A table of minimum direct gaps for crystals of space group R3

Here we summarize PBE0@PBE calculations in GPAW 26.7.0 of the minimum direct gaps for 7 crystals of space group R3. Structure relaxation had been done separately, with PBE. The mean atomic mass is not a result of the calculations. It follows directly from the formula.

| crystal | minimum direct gap (eV) | mean atomic mass (u) |
|---|---|---|
| NaLiTaNbSe6 | 2.0 | 77.76 |
| ZnCdSn2O6 | 3.5 | 51.12 |
| NaLiTaNbS6 | 2.6 | 49.61 |
| Sn3PO4F3 | 5.7 | 46.19 |
| NaLiNbSbS6 | 2.0 | 43.70 |
| NaLiTaNbO6 | 5.8 | 39.98 |
| Mg2ZrGeO6 | 6.6 | 30.85 |

Along NaLiTaNbO6 5.8 eV, NaLiTaNbS6 2.6 eV, NaLiTaNbSe6 2.0 eV, where one element moves down its group and the rest stays the same, the minimum direct gap goes down at every step. The mean atomic mass and the minimum direct gap tend to move in opposite directions, so a higher mean atomic mass usually comes with a smaller minimum direct gap. One exception is ZnCdSn2O6, with a mean atomic mass of 51.12 u and a minimum direct gap of 3.5 eV, compared with NaLiNbSbS6, with a mean atomic mass of 43.70 u and a minimum direct gap of 2.0 eV. Its mean atomic mass is higher, but its minimum direct gap is larger.